For each of 9 point defects in crystals that contain lead, the substitution energy and change in volume per atom were calculated with r2SCAN+rVV10, using the unnamed code, and are entered in the table.

| crystal | crystal structure | defect | substitution energy (eV) | change in volume (%) |
|---|---|---|---|---|
| PbTe | rock salt | Zn-doped, cell of 32 atoms | 0.714 | 0.012 |
| PbS | rock salt | Mg-doped, cell of 32 atoms | -1.414 | -1.887 |
| Li7Pb2 | Cmmm | Sb-doped, cell of 36 atoms | -1.179 | -0.516 |
| Pb6Te2Se3S | P3m1 | Li-doped, cell of 36 atoms | -0.348 | -1.957 |
| Pb3SeS2 | I4/mmm | Cl-doped, cell of 30 atoms | -0.223 | 0.259 |
| PbO | Pbcm | Ga-doped, cell of 32 atoms | 0.355 | -1.340 |
| Pb2Bi2Te5 | P-3m1 | In-doped, cell of 36 atoms | 0.220 | -0.846 |
| PbSb2O6 | P-31m | W-doped, cell of 54 atoms | -1.601 | -0.241 |
| PbO2 | Pbcn | Sb-doped, cell of 24 atoms | -2.618 | -0.509 |

Of all entries, Cl-doped Pb3SeS2 shows the largest change in volume per atom (0.259 %) and Li-doped Pb6Te2Se3S the smallest (-1.957 %). The change in volume per atom does not follow the substitution energy in any obvious way across these crystals.

Note on defects: neutral, and energies for atoms swapped with the pure elements.